### Bulk modulus and elastic constant C13 of crystals that contain tin

For 16 crystals that contain tin, we calculated the bulk modulus and elastic constant C13 with MACE-MPA-0, running MACE 0.3.16. Here is what came out. The mean atomic mass is given by the formula of each crystal and is not an output of the calculations. Not every crystal in this list is known to be makeable, and calculations like these cannot tell us. Some exist only on paper.

| crystal | bulk modulus (GPa) | mean atomic mass (u) | C13 (GPa) |
|---|---|---|---|
| Be2SiSnP4 (I-4) | 77.3 | 36 | 57.3 |
| Si6SnC (R3m) | 73.6 | 37 | 56.6 |
| TiCoNiSnO6 (R3) | 174.6 | 38 | 114.6 |
| Sr3HfSnO7 (I4mm) | 130.4 | 56 | 76.3 |
| Y2SnPbO6 (R-3) | 105.4 | 60 | 51.9 |
| EuSnN2 (P3m1) | 67.3 | 75 | 64.1 |
| Ni4CuAgSn2 (R-3m) | 140.5 | 80 | 88.6 |
| Co7Ag2Sn3 (P3m1) | 110.0 | 82 | 84.5 |
| Si2Sn3 (R3m) | 56.2 | 82 | 39.4 |
| SrAu2SnO4 (P-3m1) | 57.5 | 83 | 48.5 |
| BaSnTeO2 (P4/mmm) | 60.3 | 83 | 24.5 |
| Li2SnPb (P4/mmm) | 30.6 | 85 | 25.5 |
| CuPdSn (I4/mmm) | 104.1 | 96 | 90.6 |
| GeSnPbC (P3m1) | 61.4 | 103 | 44.5 |
| SnPb2S3 (P-3m1) | 50.9 | 105 | 41.2 |
| GaAu2Sn2Sb (P-4m2) | 67.3 | 137 | 55.1 |

Where the bulk modulus is higher, the elastic constant C13 is usually higher too. A case that breaks the pattern is Y2SnPbO6 next to EuSnN2. Its bulk modulus is higher, 105.4 GPa compared with 67.3 GPa, and still its elastic constant C13 is lower, 51.9 GPa compared with 64.1 GPa. A further exception is Sr3HfSnO7 compared with CuPdSn. Although the bulk modulus of Sr3HfSnO7 is higher (130.4 GPa versus 104.1 GPa), its elastic constant C13 is lower (76.3 GPa versus 90.6 GPa). The bulk modulus is highest for TiCoNiSnO6 and lowest for Li2SnPb, with values of 174.6 GPa and 30.6 GPa. The bulk modulus barely separates Y2SnPbO6 from CuPdSn, at 105.4 GPa and 104.1 GPa, while the elastic constant C13 does, at 51.9 GPa and 90.6 GPa.